**Mean nearest-neighbour distance, density of states near the Fermi level and density for crystals of three elements**

The following table gives mean nearest-neighbour distance, density of states near the Fermi level and density for 9 crystals of three elements. These are calculated values, obtained with VASP at the AM05 level. The mean atomic mass is derived from the formula, not from the calculations.

```
crystal                   mean nearest-neighbour distance (Å)  DOS within 0.2 eV of the Fermi level (states/eV per atom)  density (g/cm³)  mean atomic mass (u)
InAuSn (I4/mmm)                                        2.8398                                                       0.44             10.5                143.50
Ta2CuRu (I4/mmm)                                       2.7410                                                       0.71             14.7                131.63
TaCo2Mo (Cmmm)                                         2.6202                                                       0.93             12.6                 98.69
VNi2Sb (Heusler)                                       2.5860                                                       1.05              9.0                 72.52
VPt4Ge (P-6m2)                                         2.5443                                                       0.96             17.0                150.65
ZrNiSi2 (Pmn2_1)                                       2.4403                                                       0.29              6.1                 51.52
CaNi2Si2 (I4/mmm)                                      2.4354                                                       0.57              4.8                 42.73
NiRuSi4 (P4/mmm)                                       2.3485                                                       0.34              5.5                 45.35
LaVO3 (cubic perovskite)                               2.0819                                                       0.54              6.9                 47.57
```

The data suggest that the mean atomic mass is generally higher for crystals with a higher density. This does not hold for every pair. Ta2CuRu has the higher density (14.7 g/cm³ against 10.5 g/cm³ for InAuSn), yet its mean atomic mass is lower: 131.63 u against 143.50 u. For InAuSn, the volume per atom is 22.6 Å³, against 14.9 Å³ for Ta2CuRu. That is why InAuSn is the less dense crystal, even though its atoms are heavier. Of the crystals listed, VPt4Ge has the highest density (17.0 g/cm³) and CaNi2Si2 the lowest (4.8 g/cm³). For the 3 entries that contain silicon, the mean density is 5.5 g/cm³. The remaining entries have a mean of 11.8 g/cm³.